Computed surface energy and mean nearest-neighbour distance across films with (111) faces

For this screening we calculated the surface energy and mean nearest-neighbour distance of 8 films with (111) faces using PET-OMat-S as implemented in UPET, and the results are collected in the table.

```
crystal	crystal structure	film	surface energy (J/m²)	mean nearest-neighbour distance (Å)
Fe3Ge(111)	Cu3Au type	8.3 Å	1.60	2.522
Li2Se(111)	antifluorite	6.9 Å	0.28	2.555
Fe(111)	bcc	5.7 Å	2.77	2.379
Cs2ZrI6(111)	Fm-3m	13.3 Å	0.02	3.157
Mn8N(111)	Fm-3m	8.2 Å	2.59	2.027
K2PtBr6(111)	Fm-3m	18.3 Å	0.04	2.748
VPt3(111)	Cu3Au type	8.9 Å	1.56	2.659
Pd(111)	fcc	11.4 Å	1.26	2.782
```

Crystals with a larger mean nearest-neighbour distance mostly have a lower surface energy, though the trend is not strict. Not every crystal fits, though. Fe(111) has a mean nearest-neighbour distance of 2.379 Å against 2.027 Å for Mn8N(111), but its surface energy, at 2.77 J/m², is higher than the 2.59 J/m² of Mn8N(111).